# Worked example: longitudinal speed of sound, Fermi velocity, elastic constant C44 and density of states near the Fermi level of crystals of three elements

Consider 11 crystals of three elements. For each of them, longitudinal speed of sound, Fermi velocity, elastic constant C44 and density of states near the Fermi level were calculated with r2SCAN, using the unnamed code, and the results are collected in the table.

| crystal | longitudinal speed of sound (km/s) | mean Fermi velocity (×10⁵ m/s) | C44 (GPa) | DOS within 0.2 eV of the Fermi level (states/eV per atom) |
|---|---|---|---|---|
| TiMoC2 (P4/mmm) | 9.4 | 6.446 | 195.43 | 0.4 |
| HfNbC2 (P4/mmm) | 7.4 | 7.516 | 189.75 | 0.3 |
| TiWN (P3m1) | 6.4 | 5.468 | 124.11 | 0.4 |
| InFeCo2 (Heusler) | 5.4 | 3.611 | 104.59 | 0.7 |
| LiSc2Co (Heusler) | 5.3 | 3.887 | 16.31 | 0.6 |
| Ta2RuW (P4/mmm) | 5.0 | 4.264 | 93.81 | 0.4 |
| CuIr2W (P4/mmm) | 5.0 | 5.501 | 170.21 | 0.7 |
| TaNb2W (Heusler) | 4.7 | 6.313 | 44.54 | 1.0 |
| NiPdSn2 (P-3m1) | 4.5 | 7.752 | 73.36 | 0.5 |
| AgPdSn2 (P-3m1) | 3.6 | 10.183 | 43.07 | 0.3 |
| Ag2AuSn (P-6m2) | 2.9 | 12.090 | 6.66 | 0.3 |

As a rule, though not without exceptions, a higher longitudinal speed of sound goes together with a higher elastic constant C44 in this table. Compare LiSc2Co with NiPdSn2. With 5.3 km/s against 4.5 km/s, LiSc2Co has the higher longitudinal speed of sound, and still its elastic constant C44 is lower: 16.31 GPa against 73.36 GPa.

For InFeCo2 the longitudinal speed of sound is 5.4 km/s, for LiSc2Co it is 5.3 km/s, nearly equal. Their elastic constant C44, however, is 104.59 GPa and 16.31 GPa respectively. At the top of the range stands TiMoC2, with a longitudinal speed of sound of 9.4 km/s. At the bottom stands Ag2AuSn, with 2.9 km/s. The 3 crystals that contain tin have a mean longitudinal speed of sound of 3.7 km/s. The others average 6.1 km/s.